# Computed mean nearest-neighbour distance and bulk modulus for crystals of space group I4/mmm

This table collects the mean nearest-neighbour distance and bulk modulus of 7 crystals of space group I4/mmm. Each value was calculated in CP2K with PBE.

<table>
<tr><th>crystal</th><th>mean nearest-neighbour distance (Å)</th><th>bulk modulus (GPa)</th></tr>
<tr><td>MoSi2</td><td>2.6101</td><td>205.66</td></tr>
<tr><td>Ba2HfTe4</td><td>3.0038</td><td>39.39</td></tr>
<tr><td>YNi2Si2</td><td>2.4602</td><td>136.20</td></tr>
<tr><td>Sr5Pb3</td><td>3.7752</td><td>20.98</td></tr>
<tr><td>Ba3Sc2S6</td><td>2.6672</td><td>47.80</td></tr>
<tr><td>Li3Ag</td><td>2.8590</td><td>25.93</td></tr>
<tr><td>NbRe2</td><td>2.7393</td><td>293.03</td></tr>
</table>

With 3.7752 Å, the mean nearest-neighbour distance of Sr5Pb3 is the largest in the table. That of YNi2Si2, 2.4602 Å, is the smallest. For most pairs of crystals, the one with the larger mean nearest-neighbour distance has the lower bulk modulus. The comparison of NbRe2 with YNi2Si2 departs from the trend: the mean nearest-neighbour distance is 2.7393 Å for NbRe2 and 2.4602 Å for YNi2Si2, but the bulk modulus is 293.03 GPa and 136.20 GPa, so NbRe2 has the higher value.